### Calculated maximum gap near the Fermi level and maximum atomic spin moment of point defects in crystals that contain oxygen

Here we list 11 point defects in crystals that contain oxygen together with their maximum gap near the Fermi level and maximum atomic spin moment. The values are results of vdW-DF2 calculations that we run in SIESTA 5.4.2. A relaxation with PBE provides the crystal structures for these calculations.

```
crystal	crystal structure	defect	max. gap near the Fermi level (eV)	max. spin moment of an atom (μB)
BiFeO3	R3c	La-doped, cell of 30 atoms	1.13	3.89
NaMnO2	P2/c	O interstitial, cell of 33 atoms	1.44	3.42
V2ZnO6	C2	H interstitial, cell of 37 atoms	2.04	0.91
Si3GeO8	Cmmm	12.5% N	1.54	0.81
HfTiO4	Cm	12.5% N	1.57	0.72
Al2GaInO6	Cm	Al vacancy (6-fold site), cell of 29 atoms	2.34	0.69
LaYNb2O8	C2	H-doped, cell of 24 atoms	3.06	0.64
AlInCdO4	Imma	Cu-doped, cell of 28 atoms	0.77	0.55
Y2SiGeO7	Cm	Cl-doped, cell of 33 atoms	1.93	0.38
TiSiO4	P2	Sb-doped, cell of 36 atoms	2.08	0.33
MgZn2CdO4	Amm2	25% Ag	0.46	0.30
```

La-doped BiFeO3 shows the largest maximum atomic spin moment in the table, at 3.89 μB, while MgZn2CdO4 with 25% Ag has the smallest, at 0.30 μB. The maximum gap near the Fermi level does not follow the maximum atomic spin moment in any clear way here.